Antimony-doped crystals and their change in volume per atom and distance to the site's neighbours

The change in volume per atom and distance to the site's neighbours of 10 antimony-doped crystals were calculated with PBEsol in VASP, and the results are collected in the following table.

```
crystal     crystal structure                      defect  change in volume (%)  mean distance to neighbours (Å)
TiSiC2                    R3m  Sb-doped, cell of 28 atoms                  3.09                           2.1303
VMoN2                   P-6m2  Sb-doped, cell of 32 atoms                  2.61                           2.3383
Zn2Hg2SeS3               P3m1  Sb-doped, cell of 32 atoms                  1.81                           2.5731
CuBiSeO                P4/nmm  Sb-doped, cell of 32 atoms                  2.14                           2.5817
SiGe7                    P3m1  Sb-doped, cell of 32 atoms                  2.32                           2.6306
Si5Ge6Sn                 Pmm2  Sb-doped, cell of 24 atoms                  2.04                           2.6917
TaAs                   I4_1md  Sb-doped, cell of 36 atoms                  1.11                           2.7025
Mg6TeSe3S2               P3m1  Sb-doped, cell of 36 atoms                  2.07                           2.7876
Sn2PbS3                 P-3m1  Sb-doped, cell of 24 atoms                  0.77                           2.8350
Te5Se4                     P1  Sb-doped, cell of 36 atoms                  0.34                           2.9126
```

A larger distance to the site's neighbours is, for most entries, accompanied by a smaller change in volume per atom. The trend does not hold for Sb-doped SiGe7 and Sb-doped Zn2Hg2SeS3. Although the distance to the site's neighbours of Sb-doped SiGe7, 2.6306 Å, is larger than that of Sb-doped Zn2Hg2SeS3, 2.5731 Å, the change in volume per atom of Sb-doped SiGe7 (2.32 %) is larger than that of Sb-doped Zn2Hg2SeS3 (1.81 %).